Results for crystals that contain nitrogen: mean nearest-neighbour distance and longitudinal speed of sound

The table lists mean nearest-neighbour distance and longitudinal speed of sound for 19 crystals that contain nitrogen, calculated with SevenNet-l3i5 in SevenNet 0.13.0. Mean atomic mass is given for reference and is fixed by the formula of each crystal.

```
crystal     structure  mean nearest-neighbour distance (Å)  longitudinal speed of sound (km/s)  mean atomic mass (u)
TiAl3N4         P-43m                                 1.93                                8.51                 23.11
ScAlGaN3           Cm                                 1.94                                7.84                 30.61
Ti3VN4          Pm-3m                                 2.11                                8.79                 31.32
GaInP2N4O2         P1                                 1.68                                6.34                 33.45
Ti7NbN8          C2/m                                 2.11                                9.12                 33.75
SrCa2N2         P-3m1                                 2.49                                5.38                 39.16
Sc2GaInN4        Cmmm                                 2.22                                7.38                 41.31
TiNb2CN2        P-6m2                                 2.24                                7.50                 45.62
VMo2N3            R32                                 2.14                                7.64                 47.48
HfTiCr2N4        P2/m                                 2.09                                5.39                 48.30
YScIn2N4         P2/m                                 2.34                                6.51                 52.44
Hf3Ti5N8        P-4m2                                 2.16                                7.06                 55.43
Al2Mo4CN        P-3m1                                 2.29                                5.92                 57.97
La4B2N2O3          Cm                                 1.94                                5.29                 59.39
Zr4HfN5          R-3m                                 2.28                                6.99                 61.34
HfCrN2            P-6                                 2.01                                5.26                 64.62
TaVN2           P-6m2                                 2.13                                6.51                 64.98
In2AsN          P-4m2                                 2.34                                4.07                 79.64
Hf3NbN4         Pm-3m                                 2.26                                5.73                 85.55
```

Longitudinal speed of sound and mean atomic mass tend to move in opposite directions here. Crystals with a higher longitudinal speed of sound mostly show a lower mean atomic mass. Compared with SrCa2N2, Zr4HfN5 has a higher longitudinal speed of sound (6.99 km/s against 5.38 km/s) but a higher mean atomic mass (61.34 u against 39.16 u), contrary to the tendency. Averaged over the 6 entries that contain titanium, the longitudinal speed of sound is 7.73 km/s, compared with 6.22 km/s for the rest.